Calculated density of states near the Fermi level and maximum atomic spin moment of point defects in crystals that contain manganese

Below are the calculated density of states near the Fermi level and maximum atomic spin moment of 11 point defects in crystals that contain manganese. All values were obtained with PBE in GPAW 26.7.0. Prior to these calculations, the structures were relaxed with PBEsol.

| crystal | crystal structure | defect | DOS within 0.4 eV of the Fermi level (states/eV per atom) | max. spin moment of an atom (μB) |
|---|---|---|---|---|
| Mn2CdSi | P4/mmm | 25% In | 0.639 | 2.305 |
| Na2Mn2SbAs | P4mm | 25% Cu | 0.588 | 3.413 |
| Mn2Co21B6 | Fm-3m | Pt-doped, cell of 29 atoms | 1.123 | 2.532 |
| MnAuSb | half-Heusler | Fe-doped, cell of 24 atoms | 0.564 | 4.091 |
| MnCu2SnS4 | I-42m | 25% Pd | 0.325 | 3.691 |
| MnAl2Mo3 | P4mm | Mn vacancy, cell of 23 atoms | 0.769 | 1.017 |
| Mn3Ge | Cu3Au type | 25% Si | 1.047 | 1.638 |
| MnGaCu2Te4 | I-4 | Sn-doped, cell of 32 atoms | 0.281 | 3.879 |
| MnTe | NiAs type | Cd-doped, cell of 36 atoms | 0.366 | 3.881 |
| ScMnSi | P-62m | 16.7% As | 0.584 | 2.111 |
| MnNi2Sn | Heusler | 25% Sb | 0.622 | 3.385 |

Pt-doped Mn2Co21B6 shows the highest density of states near the Fermi level, 1.123 states/eV per atom, while Sn-doped MnGaCu2Te4 shows the lowest density of states near the Fermi level, 0.281 states/eV per atom. The density of states near the Fermi level is mostly lower where the maximum atomic spin moment is larger, though not in every case. The tendency does not hold for Pt-doped Mn2Co21B6 and the Mn vacancy in MnAl2Mo3. The maximum atomic spin moment of Pt-doped Mn2Co21B6 is larger, 2.532 μB against 1.017 μB, but its density of states near the Fermi level, 1.123 states/eV per atom, is higher than that of the Mn vacancy in MnAl2Mo3, 0.769 states/eV per atom.